I calculated the band gap and ionisation energy of 10 films with (010) faces with r2SCAN, using the unnamed code, and collected the results in the following table.

| crystal | crystal structure | film | band gap (eV) | ionisation energy (eV) |
|---|---|---|---|---|
| YNbO4(010) | C2/c | 10.9 Å | 3.94 | 7.40 |
| LaTaO4(010) | P2/c | 5.7 Å | 4.89 | 7.09 |
| BaSrZn2S2O2(010) | Amm2 | 5.8 Å | 2.44 | 4.94 |
| ScTaO4(010) | P2/c | 17.0 Å | 4.54 | 7.29 |
| Mg2ZnSi3N6(010) | Cm | 4.6 Å | 1.50 | 5.18 |
| Al2In2PN3(010) | Cm | 7.0 Å | 1.41 | 5.59 |
| Sr2ZnBiP(010) | P2_1/m | 8.9 Å | 1.09 | 4.06 |
| LaSbO4(010) | Pbcn | 6.5 Å | 3.48 | 5.59 |
| ScAlN2(010) | Pna2_1 | 6.8 Å | 2.96 | 4.75 |
| HfO2(010) | Pnma | 4.9 Å | 5.11 | 7.79 |

HfO2(010) had the highest ionisation energy of all the crystals, 7.79 eV, whereas the ionisation energy of Sr2ZnBiP(010) was the lowest, 4.06 eV. Crystals with a larger band gap tended to have a higher ionisation energy as well. ScAlN2(010) and Al2In2PN3(010) went against this. With 2.96 eV, ScAlN2(010) had a larger band gap than Al2In2PN3(010), which had 1.41 eV. Even so, the ionisation energy of ScAlN2(010), 4.75 eV, was lower than that of Al2In2PN3(010), 5.59 eV. For the 6 crystals that contain oxygen, the mean ionisation energy came to 6.68 eV, compared with 4.89 eV for all the others.